### A look at ionisation energy, minimum direct gap and electron affinity in films with (100) faces

For 12 films with (100) faces, the ionisation energy, minimum direct gap and electron affinity shown below come from calculations with r2SCAN, run in VASP 6.6.1. Before these calculations, the crystal structures had been relaxed with PBEsol.

| crystal | crystal structure | film | ionisation energy (eV) | minimum direct gap (eV) | electron affinity (eV) |
|---|---|---|---|---|---|
| Rb2CdCl4(100) | I4/mmm | 5.2 Å | 6.682 | 4.69 | 2.4 |
| ZrTiO4(100) | I-4m2 | 7.8 Å | 7.072 | 3.71 | 3.6 |
| TiO2(100) | Pbcn | 9.1 Å | 8.176 | 2.83 | 5.4 |
| AlPS4(100) | I-4 | 8.3 Å | 6.725 | 2.49 | 4.4 |
| SnO2(100) | P4_2/mnm | 4.8 Å | 8.411 | 2.37 | 6.2 |
| CdPbSe2(100) | Pmn2_1 | 8.1 Å | 5.409 | 1.62 | 3.9 |
| SiGe(100) | I-4m2 | 7.8 Å, H-capped | 4.719 | 1.35 | 3.4 |
| AlIn4As5(100) | I-4m2 | 6.4 Å | 5.147 | 1.00 | 4.6 |
| CdCu2GeSe4(100) | I-42m | 11.5 Å | 5.833 | 0.98 | 4.9 |
| In5SbAs4(100) | I-4m2 | 6.6 Å | 4.882 | 0.95 | 4.5 |
| AlGa4P5(100) | I-4m2 | 5.8 Å | 5.666 | 0.93 | 5.1 |
| Mg4ZnO5(100) | – | 13 Å, Mg at the surface | 4.388 | 0.52 | 3.9 |

By and large, the larger the minimum direct gap, the higher the ionisation energy. Not every pair fits. With a minimum direct gap of 4.69 eV, Rb2CdCl4(100) is ahead of SnO2(100) at 2.37 eV, but its ionisation energy of 6.682 eV is lower than the 8.411 eV of SnO2(100). The comparison of SiGe(100) with AlGa4P5(100) runs against the trend as well. Although SiGe(100) has the larger minimum direct gap (1.35 eV versus 0.93 eV), the ionisation energy of SiGe(100), at 4.719 eV, is lower than the 5.666 eV found for AlGa4P5(100). The 4 crystals that contain oxygen have a mean ionisation energy of 7.012 eV, the others one of 5.633 eV. SnO2(100) tops the list for ionisation energy with 8.411 eV, while Mg4ZnO5(100) comes last with 4.388 eV.